**Calculated work function and density of states near the Fermi level for films that contain hafnium**

Listed below are the work function and density of states near the Fermi level of 7 films that contain hafnium, as calculated with PW91 in SIESTA. The crystal structures had been relaxed with PBEsol before these calculations.

| crystal | crystal structure | film | work function (eV) | DOS within 0.2 eV of the Fermi level (states/eV per atom) |
|---|---|---|---|---|
| HfCo2Si2(100) | I4/mmm | 5.5 Å | 4.31 | 1.02 |
| HfTi2(11-20) | P-6m2 | 9.3 Å | 3.75 | 1.54 |
| ZrHfSi2(100) | Pmn2_1 | 3.8 Å | 3.74 | 0.59 |
| HfTaO4(101) | P4/mmm | 5.8 Å | 3.02 | 0.69 |
| HfMoN2(11-20) | P-6m2 | 7.2 Å | 2.70 | 0.42 |
| ZrHfNbN3(110) | I4mm | 4.5 Å | 2.29 | 0.48 |
| ZrHf2Ti2N5(110) | I4/mmm | 8.8 Å | 2.01 | 0.44 |

In most cases, the crystal with the larger work function also has the higher density of states near the Fermi level. This does not hold for HfCo2Si2(100) and HfTi2(11-20). The work function of HfCo2Si2(100) is larger (4.31 eV against 3.75 eV), but its density of states near the Fermi level of 1.02 states/eV per atom is lower than the 1.54 states/eV per atom of HfTi2(11-20). Looking at the work function column, the values range from 2.01 eV for ZrHf2Ti2N5(110) up to 4.31 eV for HfCo2Si2(100).